Using Quantum ESPRESSO 7.5 at the HSE06 level, I obtained the electron affinity, ionisation energy and minimum direct gap of 6 films with (110) faces, as listed below. I did not relax the structures again, as this had been done beforehand with PBEsol.

```
crystal    crystal structure             film  electron affinity (eV)  ionisation energy (eV)  minimum direct gap (eV)
AlP(110)         zinc blende            5.8 Å                     5.0                     6.1                      1.2
Si(110)              diamond  7.7 Å, H-capped                     3.3                     5.2                      1.9
BP(110)          zinc blende           14.4 Å                     4.9                     6.0                      2.2
KHS(110)              Pmc2_1            4.1 Å                     1.1                     5.0                      3.9
RbBr(110)          rock salt           14.5 Å                     1.4                     6.2                      4.9
NaCl(110)          rock salt           11.9 Å                     1.6                     7.2                      5.6
```

The minimum direct gap and the electron affinity tend to move in opposite directions: where the minimum direct gap is larger, the electron affinity is mostly smaller. Not every pair follows this. For NaCl(110) the minimum direct gap is 5.6 eV and for KHS(110) it is 3.9 eV, so NaCl(110) has the larger minimum direct gap, yet the electron affinity of NaCl(110), 1.6 eV, is larger than that of KHS(110), 1.1 eV. The electron affinity ranges from 1.1 eV for KHS(110) up to 5.0 eV for AlP(110).